# Table of substitution energy, maximum atomic spin moment and gap between filled and empty levels for point defects in crystals that contain oxygen

Calculations with PBEsol in VASP gave the substitution energy, maximum atomic spin moment and gap between filled and empty levels of 7 point defects in crystals that contain oxygen, which are collected in this table.

| crystal | crystal structure | defect | substitution energy (eV) | max. spin moment of an atom (μB) | gap between filled and empty levels (eV) |
|---|---|---|---|---|---|
| SnO2 | Pa-3 | Cr-doped, cell of 24 atoms | 0.460 | 2.029 | 0.00 |
| SiO2 | P4_2/mnm | N-doped, cell of 24 atoms | 4.623 | 0.526 | 0.56 |
| Mg5ZnO6 | Cmmm | Au-doped, cell of 48 atoms | 7.827 | 0.488 | 0.56 |
| ScV2AgO7 | C2 | Mo-doped, cell of 33 atoms | 2.232 | 0.413 | 0.00 |
| SiGe2SnO8 | C2 | Ga-doped, cell of 24 atoms | 2.184 | 0.356 | 0.22 |
| Si2N2O | Cmc2_1 | Au-doped, cell of 40 atoms | 9.974 | 0.264 | 0.37 |
| Na2MgC2O6 | R-3 | B-doped, cell of 44 atoms | -0.588 | 0.225 | 0.14 |

Crystals with a larger gap between filled and empty levels mostly had a higher substitution energy as well. One counterexample was N-doped SiO2, whose gap between filled and empty levels of 0.56 eV was larger than that of Au-doped Si2N2O, at 0.37 eV. Its substitution energy, 4.623 eV, was nevertheless lower than the 9.974 eV found for Au-doped Si2N2O. Of the crystals in the table, 3 contain silicon. Their gap between filled and empty levels averaged 0.38 eV, whereas the others averaged 0.18 eV. Defect energies were for neutral defects, with atoms exchanged with the pure elements.